Here are lattice parameter a, formation energy and Fermi velocity for 16 crystals with the Heusler structure. Every value was calculated with PBEsol, using GPAW.

```
crystal  a (Å)  formation energy (eV/atom)  mean Fermi velocity (×10⁵ m/s)
TaMn2Al   5.94                      -0.308                             2.3
CdRh2Sn   6.37                      -0.373                             3.8
Li2AgGe   6.18                      -0.234                            10.1
CrAlCo2   5.65                      -0.230                             1.3
Li2MgPb   6.74                      -0.295                             8.6
Li2AgSb   6.48                      -0.406                             6.5
Zn2CdAg   6.35                       0.031                            15.8
TiNbRu2   6.19                      -0.454                             3.4
MnPd2Ge   6.13                      -0.291                             5.6
CdNi2Ru   5.96                       0.302                             1.6
VFe2Sn    5.91                      -0.077                             1.4
MnCo2Si   5.58                      -0.457                             5.1
MnAlCo2   5.64                      -0.340                             1.5
GaFe2Ir   5.88                       0.004                             2.8
MnAlNi2   5.72                      -0.366                             4.2
LiSc2Ir   6.47                      -0.627                             4.0
```

Comparing Fermi velocity with formation energy across the table, I don't see a clear pattern. If you take the 3 crystals that contain cadmium, their formation energy averages -0.013 eV/atom, while the rest come to -0.314 eV/atom. For LiSc2Ir the formation energy is -0.627 eV/atom, the lowest in the set, whereas CdNi2Ru reaches 0.302 eV/atom, the highest.